### Crystals that contain antimony and their calculated volume per atom and transverse speed of sound

All volume per atom and transverse speed of sound values for the 15 crystals that contain antimony below were calculated in UPET at the PET-OMat-S level.

```
crystal,structure,volume per atom (Å³),transverse speed of sound (km/s)
In6SbAsP4,Pm,28.503,2.4
GaInSb2,R3m,33.319,2.0
Al2Ga4Sb3P3,Pm,25.267,2.8
Al2InB3Sb3As3,Cm,22.039,2.5
In4SbAsP2,P-4m2,29.618,2.2
Al2In2SbAs3,Pm,28.034,2.5
NaFeSb2O6,R3,13.958,2.7
In4B4Sb5As3,Pmm2,24.209,1.8
Lu3YNi4Sb4,P-43m,20.648,2.7
LiSbTe2,Fd-3m,28.799,1.8
Al2GaInSb4,P1,31.648,2.3
AlIn5Sb6,Cm,35.435,1.8
Ga2SbAs,Pmn2_1,26.781,2.5
Li6Sb2Se3S3,P1,22.132,2.3
K4BeSb2,R-3m,41.299,1.4
```

There is a general tendency for the volume per atom to be smaller in crystals whose transverse speed of sound is higher. Al2GaInSb4 and In4B4Sb5As3 go against this: Al2GaInSb4 has the higher transverse speed of sound of the two (2.3 km/s against 1.8 km/s), yet its volume per atom is larger (31.648 Å³ against 24.209 Å³). The volume per atom ranges from 13.958 Å³ for NaFeSb2O6 up to 41.299 Å³ for K4BeSb2.

Calculations of this kind do not show whether all of these crystals can actually be made, and some of them exist only on paper.